## Crystals of three elements compared by density, volume per atom and minimum optical phonon frequency

Here we look at 15 crystals of three elements. For each one, the table gives the density, volume per atom and minimum optical phonon frequency, calculated with MS2 using VASP.

| crystal | structure | density (g/cm³) | volume per atom (Å³) | min. optical phonon at Γ (cm⁻¹) |
|---|---|---|---|---|
| MgGeN2 | P3m1 | 4.3 | 12.05 | 156.6 |
| Li2ZrN2 | P-3m1 | 4.4 | 10.02 | 193.7 |
| KTlBr2 | P-3m1 | 4.6 | 36.66 | 30.3 |
| Rb2PtC2 | P-3m1 | 4.9 | 26.44 | 37.9 |
| Ga2SbP | P-4m2 | 5.0 | 24.05 | 112.9 |
| In2SbP | P-4m2 | 5.3 | 29.92 | −40.8 |
| Cs2PtC2 | P-3m1 | 5.5 | 29.15 | 25.5 |
| ScInN2 | P4/mmm | 6.5 | 12.08 | 173.0 |
| GeSnO4 | Cmmm | 6.5 | 10.82 | 123.5 |
| SnPbSe2 | R-3m | 7.3 | 27.58 | 38.1 |
| SnPbTe2 | R-3m | 7.5 | 32.17 | 37.8 |
| Li2HfN2 | P-3m1 | 7.5 | 9.72 | 190.0 |
| LaLuO3 | R-3c | 8.2 | 14.64 | −112.8 |
| ZrHfO4 | P-4m2 | 8.3 | 11.07 | 79.5 |
| Ta2RuRe | Heusler | 17.2 | 15.68 | 152.8 |

The minimum optical phonon frequency runs from −112.8 cm⁻¹ for LaLuO3 up to 193.7 cm⁻¹ for Li2ZrN2. Crystals with a higher minimum optical phonon frequency mostly have a smaller volume per atom. The trend is not followed by SnPbSe2 and LaLuO3. The minimum optical phonon frequency of SnPbSe2 is higher (38.1 cm⁻¹, against −112.8 cm⁻¹ for LaLuO3), while the volume per atom of SnPbSe2, at 27.58 Å³, is larger than the 14.64 Å³ of LaLuO3. Averaged over the 4 crystals that contain nitrogen, the minimum optical phonon frequency is 178.3 cm⁻¹. Over all the others, it is 44.1 cm⁻¹. A quick word on reading this table: a negative phonon frequency here stands for an imaginary frequency. It tells us that the structure is not stable in this form.